### Computed mean nearest-neighbour distance, density and formation energy across crystals that contain aluminium

For 17 crystals that contain aluminium I computed the mean nearest-neighbour distance, density and formation energy with r2SCAN in the unnamed code, and the results are collected in the table below. The mean atomic mass is included for reference and follows from the formula, not from any calculation.

| crystal | mean nearest-neighbour distance (Å) | density (g/cm³) | mean atomic mass (u) | formation energy (eV/atom) |
|---|---|---|---|---|
| AlGa3P2N2 (I4/mmm) | 2.337 | 5.174 | 40.8 | 0.18 |
| Al7Pb (R-3m) | 2.821 | 4.450 | 49.5 | 0.17 |
| AlInBi2 (Amm2) | 3.016 | 8.187 | 139.9 | 0.11 |
| AlInC3N6 (R3c) | 1.379 | 3.222 | 23.8 | −0.31 |
| TiTa4Al18W (Cmmm) | 2.691 | 6.444 | 60.0 | −0.35 |
| Sr4AlGa3Ge4 (P-6m2) | 2.780 | 4.855 | 73.1 | −0.60 |
| AlPd3 (I4/mcm) | 2.557 | 9.874 | 86.6 | −0.65 |
| Hf2Al3Pd (R-3m) | 2.733 | 8.915 | 90.7 | −0.68 |
| ZrTaAlC (P6_3mc) | 2.382 | 8.264 | 77.8 | −0.71 |
| AlGa2N3 (P3m1) | 1.918 | 5.220 | 34.7 | −0.97 |
| ZrHfTiAlN (Pmma) | 2.319 | 7.439 | 71.7 | −1.07 |
| NaLiAl2Se4 (C222_1) | 2.453 | 3.248 | 50.0 | −1.21 |
| Y3Al2N5 (Immm) | 2.214 | 5.214 | 39.1 | −1.40 |
| Hf2NbAlN4 (I-4m2) | 2.106 | 10.285 | 66.6 | −1.46 |
| Ta2Al3N3O4 (I-4m2) | 1.970 | 6.443 | 45.7 | −1.52 |
| YScAlN3 (Imm2) | 2.156 | 4.839 | 33.8 | −1.64 |
| NbAlPb2O6 (I4mm) | 2.099 | 8.663 | 63.0 | −2.36 |

AlInBi2 has the largest mean nearest-neighbour distance in the table at 3.016 Å, while AlInC3N6 has the smallest at 1.379 Å. As a rough rule in this table, the mean atomic mass is higher for crystals whose mean nearest-neighbour distance is larger, although not every pair follows it. This does not hold for Al7Pb and ZrTaAlC: the mean nearest-neighbour distance of Al7Pb is larger (2.821 Å compared with 2.382 Å), but its mean atomic mass is lower, 49.5 u against 77.8 u.